Density of states near the Fermi level and Fermi velocity of crystals of space group R-3m

Calculations with LAK in VASP 6.6.1 provide the density of states near the Fermi level and Fermi velocity of the 16 crystals of space group R-3m compiled below. Before these calculations, all structures were relaxed with PBE. Unlike the other quantities, the mean atomic mass is obtained from the formula rather than from the calculations.

| crystal | DOS within 0.2 eV of the Fermi level (states/eV per atom) | mean atomic mass (u) | mean Fermi velocity (×10⁵ m/s) |
|---|---|---|---|
| MnCoO2 | 1.040 | 36 | 0.778 |
| MgPtO2 | 0.902 | 63 | 2.621 |
| TiAl | 1.001 | 37 | 3.034 |
| CuAuO2 | 0.478 | 73 | 3.344 |
| TiCo | 0.966 | 53 | 3.759 |
| CoPt | 0.705 | 127 | 4.696 |
| CoRh | 0.842 | 81 | 4.814 |
| TiMoN2 | 0.509 | 43 | 5.374 |
| MnCuS2 | 0.288 | 46 | 5.985 |
| Ti2CN | 0.317 | 30 | 6.254 |
| MnCuSe2 | 0.270 | 69 | 6.705 |
| HfNbC2 | 0.301 | 74 | 6.819 |
| NiPt | 0.396 | 127 | 7.153 |
| TiNbN2 | 0.415 | 42 | 7.251 |
| TaWC2 | 0.353 | 97 | 7.923 |
| ZrNbN2 | 0.355 | 53 | 8.324 |

The Fermi velocity of ZrNbN2, 8.324 ×10⁵ m/s, is the highest Fermi velocity in the set. At the other end lies MnCoO2, with 0.778 ×10⁵ m/s. The data show a tendency for the Fermi velocity to be lower in crystals whose density of states near the Fermi level is higher. TiNbN2 and MnCuS2 run counter to this trend. The density of states near the Fermi level is 0.415 states/eV per atom for TiNbN2 and 0.288 states/eV per atom for MnCuS2, whereas the Fermi velocity is 7.251 ×10⁵ m/s and 5.985 ×10⁵ m/s, so that the Fermi velocity of TiNbN2 is higher despite its higher density of states near the Fermi level. Averaged over the 3 crystals that contain oxygen, the Fermi velocity is 2.248 ×10⁵ m/s. For the remaining crystals, the mean is 6.007 ×10⁵ m/s.